Calculated ionisation energy, electron affinity and minimum direct gap for films with (11-20) faces

For 9 films with (11-20) faces, the ionisation energy, electron affinity and minimum direct gap were calculated with r2SCAN+D3(BJ)-ATM in the unnamed code and collected in the table below. The geometries used here came from an earlier relaxation with PBE.

```
crystal,crystal structure,film,ionisation energy (eV),electron affinity (eV),minimum direct gap (eV)
AlIn4Sb3N2(11-20),R3m,6.2 Å,4.8,4.61,0.44
Zn2Hg3Te3Se2(11-20),R3m,8.9 Å,5.5,4.29,1.17
Ge3Sn(11-20),R3m,"6.4 Å, H-capped",4.8,3.63,1.45
AlInAs2(11-20),R3m,8.4 Å,5.4,3.88,1.60
Ga5As4P(11-20),R3m,8.1 Å,5.3,3.92,1.66
ZnHg2SeS2(11-20),P3m1,4.2 Å,6.0,4.14,1.83
Al2Ga3AsP4(11-20),R3m,7.9 Å,5.7,4.14,1.88
CsKPtBr3Cl3(11-20),R3m,7.5 Å,6.9,4.77,2.17
MgZn3Se2S2(11-20),P3m1,8.0 Å,6.3,3.42,2.84
```

Sorting the crystals by electron affinity left their values of minimum direct gap without any clear pattern. The electron affinity ranged from 3.42 eV for MgZn3Se2S2(11-20) to 4.77 eV for CsKPtBr3Cl3(11-20).